**Density of states near the Fermi level, maximum shift of a host atom and defect formation energy for a set of platinum interstitials**

The table below lists the density of states near the Fermi level, maximum shift of a host atom and defect formation energy of 6 platinum interstitials, all calculated with PBE+D3(BJ) in VASP.

\begin{tabular}{lrrrrr}
\hline
crystal & crystal structure & defect & DOS within 0.4 eV of the Fermi level (states/eV per atom) & max. shift of a host atom (Å) & defect formation energy (eV) \\
\hline
PtSnSe4 & P-3m1 & Pt interstitial, cell of 25 atoms & 0.23 & 0.469 & 1.0 \\
Pt2TeS3 & P3m1 & Pt interstitial, cell of 25 atoms & 0.32 & 0.409 & 2.2 \\
PtSeS & P-3m1 & Pt interstitial, cell of 25 atoms & 0.32 & 0.510 & 2.1 \\
Pt2Te3 & R-3m & Pt interstitial, cell of 31 atoms & 0.34 & 0.228 & 0.9 \\
PtSe2 & CdI2 type & Pt interstitial, −1.5\% biaxial strain in the (0001) plane, cell of 28 atoms & 0.37 & 0.240 & 2.3 \\
PtTe2 & CdI2 type & Pt interstitial, cell of 28 atoms & 0.43 & 0.209 & 2.5 \\
\hline
\end{tabular}

Of the crystals listed, the Pt interstitial in PtSeS has the largest maximum shift of a host atom (0.510 Å) and the Pt interstitial in PtTe2 the smallest (0.209 Å). The maximum shift of a host atom and the density of states near the Fermi level tend to move in opposite directions: a larger maximum shift of a host atom mostly goes with a lower density of states near the Fermi level.

One case running against this is the Pt interstitial in PtSeS, whose maximum shift of a host atom (0.510 Å) exceeds that of the Pt interstitial in PtSnSe4 (0.469 Å) while its density of states near the Fermi level (0.32 states/eV per atom) is higher than that of the Pt interstitial in PtSnSe4 (0.23 states/eV per atom). The 3 crystals that contain selenium have a mean maximum shift of a host atom of 0.406 Å, the others a mean of 0.282 Å.

For the defects, which are neutral, the energies are quoted relative to exchanging atoms with the pure elements.